### Phosphorus-doped crystals that contain oxygen: maximum atomic spin moment, gap between filled and empty levels and substitution energy

The table below lists the maximum atomic spin moment, gap between filled and empty levels and substitution energy of 10 phosphorus-doped crystals that contain oxygen, all calculated with PBE in GPAW.

```
crystal	crystal structure	defect	max. spin moment of an atom (μB)	gap between filled and empty levels (eV)	substitution energy (eV)
Mg2Se3C2O3	C2	P-doped, cell of 30 atoms	0.21	0.3	4.4
ZnCdO2	R3m	P-doped, cell of 28 atoms	0.22	0.0	4.1
ScTa2AlO8	Imm2	P-doped, cell of 36 atoms	0.25	0.6	8.3
ZrHfSi2O8	I-4	P-doped, cell of 24 atoms	0.25	0.5	7.8
BaSrTi2O6	P4mm	P-doped, cell of 40 atoms	0.26	0.0	7.4
YScTa2O8	P2	P-doped, cell of 24 atoms	0.27	0.4	7.2
TaNbO5	P2/m	P-doped, cell of 28 atoms	0.28	0.2	6.7
TiO2	P4_2/mnm	P-doped, cell of 24 atoms	0.28	0.6	6.5
SnSiO4	C222_1	P-doped, cell of 24 atoms	0.32	1.3	4.4
GeO2	P4_2/mnm	P-doped, cell of 24 atoms	0.33	0.0	6.4
```

P-doped ScTa2AlO8 has the highest substitution energy in the table, at 8.3 eV. The lowest substitution energy belongs to P-doped ZnCdO2, at 4.1 eV. Knowing the gap between filled and empty levels of a crystal here tells you little about its substitution energy. If you separate out the 3 crystals that contain tantalum, their mean substitution energy is 7.4 eV, compared with 5.9 eV for the rest. The defect energies are for neutral defects, with atoms exchanged against the pure elements.